# Density of states near the Fermi level, outward shift of the neighbours and defect formation energy across point defects in crystals that contain silicon

Each row is one of 10 point defects in crystals that contain silicon. The columns give density of states near the Fermi level, outward shift of the neighbours and defect formation energy. Every value was calculated with PBEsol, using the unnamed code.

| crystal | crystal structure | defect | DOS within 0.4 eV of the Fermi level (states/eV per atom) | mean outward shift of neighbours (Å) | defect formation energy (eV) |
|---|---|---|---|---|---|
| Si7C | Cm | Si-on-C antisite, −0.75% biaxial strain in the (001) plane, cell of 32 atoms | 0.1 | 0.3 | -0.99 |
| PtSi | Pnma | Si vacancy, cell of 31 atoms | 0.2 | 0.0 | 0.99 |
| WSiC2 | R3m | C vacancy (3-fold site), cell of 27 atoms | 0.3 | -0.2 | 1.17 |
| TiTaSi4 | F222 | Si vacancy (10-fold site), cell of 35 atoms | 0.3 | 0.0 | 2.54 |
| HfPtSi2 | Pmn2_1 | Hf-on-Pt antisite, cell of 32 atoms | 0.3 | 0.1 | 1.06 |
| SrAg2Si2 | I4/mmm | Si vacancy, cell of 24 atoms | 0.4 | 0.1 | 1.68 |
| ZrTiSi4 | F222 | Si vacancy (next to 9 Si, 2 Ti and 3 Zr), cell of 35 atoms | 0.4 | 0.0 | 2.69 |
| TiCo2NiSi5 | Imm2 | Si vacancy (next to 3 Co, 1 Ni and 6 Si), cell of 35 atoms | 0.4 | 0.0 | 2.68 |
| Zr3TiPt4Si4 | Pm | Zr vacancy (next to 6 Pt, 5 Si and 4 Zr), cell of 23 atoms | 0.5 | 0.0 | 4.05 |
| Ti2WMoSi4 | Pmm2 | Si vacancy (next to 1 Mo, 6 Si, 4 Ti and 1 W), cell of 31 atoms | 0.5 | -0.1 | 2.40 |

The defect formation energy spans from -0.99 eV for the Si-on-C antisite in Si7C to 4.05 eV for the Zr vacancy in Zr3TiPt4Si4. The density of states near the Fermi level and the defect formation energy tend to rise together. Crystals with a higher density of states near the Fermi level mostly have a higher defect formation energy.

Compare the Si vacancy in Ti2WMoSi4 with the Si vacancy in ZrTiSi4. The density of states near the Fermi level of the Si vacancy in Ti2WMoSi4 is higher, at 0.5 states/eV per atom against 0.4 states/eV per atom. The defect formation energy of the Si vacancy in Ti2WMoSi4 is lower, at 2.40 eV against 2.69 eV. This breaks the trend. Of the crystals listed, 5 contain titanium. On average, their defect formation energy is 2.87 eV. For the others it is 0.78 eV.

All defects are in the neutral state. Energies are given for exchange of atoms with the pure elements.